Survey of formation energy and mean nearest-neighbour distance across crystals that contain tin

For 10 crystals that contain tin, the formation energy and mean nearest-neighbour distance were calculated with PBEsol using VASP, and the results are collected in the table below. The column for mean atomic mass follows from each formula alone and is independent of the calculations.

| crystal | formation energy (eV/atom) | mean atomic mass (u) | mean nearest-neighbour distance (Å) |
|---|---|---|---|
| K2SnAs2 (Ibam) | −0.39 | 69.35 | 2.92 |
| Ag6Au5Sn3 (P3m1) | 0.07 | 142.01 | 2.89 |
| Cs2GeSnCl6 (P4/mmm) | −1.43 | 66.99 | 2.86 |
| Hg2SnS3 (Immm) | −0.22 | 102.68 | 2.75 |
| LaNi2Sn2 (I4/mmm) | −0.56 | 98.74 | 2.68 |
| Zn3Sn2Se4S (Cm) | −0.40 | 78.15 | 2.55 |
| Si3Ge3Sn2 (P3m1) | 0.10 | 67.45 | 2.46 |
| NbSn2BiO6 (P4/mmm) | −1.41 | 63.53 | 2.21 |
| SrTi2SnO6 (I-42m) | −2.81 | 39.81 | 2.08 |
| Si4SnC (P2/c) | 0.25 | 40.51 | 2.05 |

The mean atomic mass and the mean nearest-neighbour distance broadly rise together: entries whose mean atomic mass is higher mostly have a mean nearest-neighbour distance that is larger too. An exception is Hg2SnS3 compared with K2SnAs2: although the mean atomic mass of Hg2SnS3 is higher (102.68 u against 69.35 u), its mean nearest-neighbour distance is smaller (2.75 Å against 2.92 Å). At 2.92 Å, the mean nearest-neighbour distance of K2SnAs2 exceeds that of every other entry, and at 2.05 Å, the mean nearest-neighbour distance of Si4SnC is below all the rest.